This entry covers 14 crystals that contain antimony. Their longitudinal speed of sound, formation energy, bulk modulus and Young's modulus come from PBE calculations run in VASP.

```
crystal        structure  longitudinal speed of sound (km/s)  formation energy (eV/atom)  bulk modulus (GPa)  Young's modulus (GPa)
Bi3Sb5               R3m                                2.83                        0.00                33.5                     51
Na4VSbAs4           I222                                3.37                       -0.34                26.1                     25
LaZnSbO           P4/nmm                                3.58                       -1.77                59.0                     51
AlGaIn2Sb4         P-4m2                                3.75                       -0.13                41.1                     58
LiMgSb      half-Heusler                                4.00                       -0.37                39.5                     46
AlGa4Sb5           I-4m2                                4.06                       -0.16                45.3                     71
LiSbF4              R-3m                                4.07                       -2.38                50.5                     39
Ga3SbP2             Imm2                                5.07                       -0.29                63.0                    103
TaFeSb      half-Heusler                                5.11                       -0.29               175.9                    228
Al4Sb2AsP          P-42m                                5.39                       -0.31                59.9                     87
Nb3Sb              Pm-3n                                5.63                       -0.29               173.4                    215
Al5SbAs3P           Imm2                                5.76                       -0.42                65.6                     96
B3SbAsP             P3m1                                7.46                        0.10               124.2                    257
B3SbP2              Imm2                                8.36                       -0.08               136.6                    291
```

Crystals with a higher bulk modulus mostly have a higher Young's modulus as well. It does not hold for LiSbF4 and Bi3Sb5. Here the crystal with the higher bulk modulus, LiSbF4 (50.5 GPa against 33.5 GPa), is also the one whose Young's modulus is lower (39 GPa against 51 GPa). Of all the crystals listed, TaFeSb comes out with the highest bulk modulus (175.9 GPa), while Na4VSbAs4 has the lowest (26.1 GPa).